# Band gaps in crystals of space group I4/mmm, calculated values

Values of band gaps for 12 crystals of space group I4/mmm. They were calculated in GPAW with HSE06@PBE. Structures were relaxed with PBEsol before these calculations. Mean atomic mass comes from the formula alone, not from the calculations.

```
crystal    mean atomic mass (u)  band gap (eV)
Sr2HgN2                   80.77          1.159
Rb2HgO2                   80.70          3.673
Ba3SO2                    79.34          3.120
YBiSbBrO4                 70.44          1.849
Rb2HgF4                   63.93          3.721
K2Li2I2O                  51.70          4.303
Nb2O5                     37.97          2.908
Na2PtH4                   35.01          3.196
K2MgCl4                   34.90          6.343
Li3SbO4                   25.82          3.619
SiO2                      20.03          7.099
Li2CN2                    10.78          4.850
```

SiO2 has the largest band gap in the table, 7.099 eV. Sr2HgN2 has the smallest band gap, 1.159 eV. There is a tendency here. Crystals with a higher mean atomic mass usually have a smaller band gap. Compare Rb2HgO2 with Nb2O5. Rb2HgO2 has the higher mean atomic mass (80.70 u against 37.97 u), but its band gap is larger (3.673 eV against 2.908 eV). The mean atomic mass is almost equal for Sr2HgN2 (80.77 u) and Rb2HgO2 (80.70 u). The band gap is not: 1.159 eV against 3.673 eV.